# Table: distance to the site's neighbours and density of states near the Fermi level of point defects in crystals that contain nitrogen

For 12 point defects in crystals that contain nitrogen, the table lists distance to the site's neighbours and density of states near the Fermi level. These are calculated values, obtained with PBEsol in the unnamed code.

| crystal | crystal structure | defect | mean distance to neighbours (Å) | DOS within 0.4 eV of the Fermi level (states/eV per atom) |
|---|---|---|---|---|
| TiTaNb2N4 | P3m1 | 6.25% C, +1.5% biaxial strain in the (0001) plane | 2.155 | 0.32 |
| TiNbCN | R3m | 14.3% Cl | 2.457 | 0.41 |
| Nb2Cr2CN | P4mm | Cl-doped, cell of 24 atoms | 2.353 | 0.53 |
| HfN | rock salt | Au-doped, cell of 54 atoms | 2.426 | 0.27 |
| Ti2N | I4_1/amd | O-doped, cell of 30 atoms | 2.065 | 0.48 |
| ZrHf2Ta3N6 | P3m1 | O-doped, cell of 48 atoms | 2.262 | 0.30 |
| AlGaAsN | P3m1 | Be-doped, −1% biaxial strain in the (0001) plane, cell of 36 atoms | 1.683 | 0.14 |
| Al4PN3 | P3m1 | S-doped, cell of 32 atoms | 2.294 | 0.12 |
| ZrN | rock salt | Se-doped, cell of 54 atoms | 2.519 | 0.33 |
| Ta2W2CN3 | P3m1 | P-doped, cell of 32 atoms | 2.311 | 0.23 |
| Zr2CN | Pmmm | B-doped, +3% biaxial strain in the (100) plane, cell of 32 atoms | 2.364 | 0.23 |
| ZrHfN2 | P4/mmm | O-doped, +1% biaxial strain in the (001) plane, cell of 32 atoms | 2.366 | 0.31 |

The distance to the site's neighbours and the density of states near the Fermi level seem to vary quite independently of each other in these crystals. With a distance to the site's neighbours of 2.353 Å, Cl-doped Nb2Cr2CN is very close to O-doped ZrHfN2 at 2.366 Å. Their density of states near the Fermi level is another matter, at 0.53 states/eV per atom and 0.31 states/eV per atom respectively. Se-doped ZrN has the largest distance to the site's neighbours in the table, at 2.519 Å, and Be-doped AlGaAsN the smallest, at 1.683 Å.